Calculated minimum direct gaps of crystals of three elements

Listed below are 20 crystals of three elements together with their minimum direct gaps, as calculated with rSCAN in VASP 6.6.1. The crystal structures had been relaxed beforehand with PBE. Unlike the other columns, the mean atomic mass is not calculated but read off from the formula.

```
crystal           mean atomic mass (u)  minimum direct gap (eV)
TiSiO4 (P6_3mc)                  23.32                    4.400
ScAlN2 (P-3m1)                   24.99                    1.764
Si2GeN4 (P2_1/m)                 26.40                    4.160
ZrSiO4 (F-43m)                   30.55                    5.418
AlCuO2 (R-3m)                    30.63                    2.936
ZrSiC2 (P3m1)                    35.83                    1.450
Y3AlO6 (R3)                      38.97                    5.281
HfTiO4 (P2/c)                    48.39                    3.498
NaLuO2 (R-3m)                    57.49                    4.278
CdZnS2 (Pmc2_1)                  60.48                    1.889
NbBiO4 (Cmmm)                    60.98                    1.648
Lu2MgO4 (I4/mmm)                 62.61                    4.010
GaIn2P3 (C222_1)                 65.38                    1.139
In5AsP4 (R3m)                    77.29                    0.493
Mn2TeSe (P-6m2)                  79.11                    1.155
AlIn2As3 (P3m1)                  80.23                    0.460
GaAlSb2 (Cm)                     85.06                    0.878
Al3InSb4 (Pmm2)                  85.35                    1.163
AlGa2Sb3 (Imm2)                  88.62                    0.588
Tl3SbCl6 (Fm-3m)                 94.76                    1.722
```

The minimum direct gap is largest for ZrSiO4 (5.418 eV) and smallest for AlIn2As3 (0.460 eV). The minimum direct gap and the mean atomic mass broadly run against each other: where the minimum direct gap is larger, the mean atomic mass is usually lower. Compare NaLuO2 with ScAlN2. Although NaLuO2 has the larger minimum direct gap (4.278 eV versus 1.764 eV), its mean atomic mass of 57.49 u is higher than that of ScAlN2, which is 24.99 u. Another case is Lu2MgO4 compared with ZrSiC2. Although Lu2MgO4 has a larger minimum direct gap (4.010 eV versus 1.450 eV), its mean atomic mass (62.61 u) is higher than that of ZrSiC2 (35.83 u). If we separate out the 8 crystals that contain oxygen, their mean minimum direct gap comes to 3.934 eV, while the rest average 1.405 eV.